The following table gives calculated values for the mean nearest-neighbour distance and maximum atomic spin moment of 16 crystals that contain iron. All values come from PBE calculations performed in CP2K 2026.2. Not every crystal considered here is necessarily one that can be made, because calculations of this kind do not show this, and some exist only on paper.

```
crystal    structure  mean nearest-neighbour distance (Å)  max. spin moment of an atom (μB)
ScFePd          Imma                                 2.66                              2.65
AlFe2W        I4/mmm                                 2.55                              1.29
Fe3Ge       P6_3/mmc                                 2.52                              2.35
FeCu2SnS4      I-42m                                 2.33                              3.36
La2FeBiO6        R-3                                 2.16                              4.13
Fe3HgC         Pm-3m                                 2.13                              2.34
Fe3PdN         Pm-3m                                 2.09                              2.67
LaFe2SbO6        R32                                 2.07                              3.54
LaFe2BiO6         R3                                 2.06                              3.93
InFe2BiO6         R3                                 2.03                              3.96
ScFe2BiO6         R3                                 2.02                              3.95
AlFeBi2O6         R3                                 2.02                              4.15
AlFe2BiO6         R3                                 1.99                              3.95
Li4FeF7        F-43m                                 1.87                              4.34
FeAsO4          Cmcm                                 1.76                              4.16
FeBO3           R-3c                                 1.53                              4.28
```

As a rule, those crystals whose maximum atomic spin moment is larger have a mean nearest-neighbour distance that is smaller. Not every pair follows the trend. La2FeBiO6, whose maximum atomic spin moment is larger than that of LaFe2BiO6 (4.13 μB versus 3.93 μB), has a mean nearest-neighbour distance of 2.16 Å, which is larger than the 2.06 Å found for LaFe2BiO6.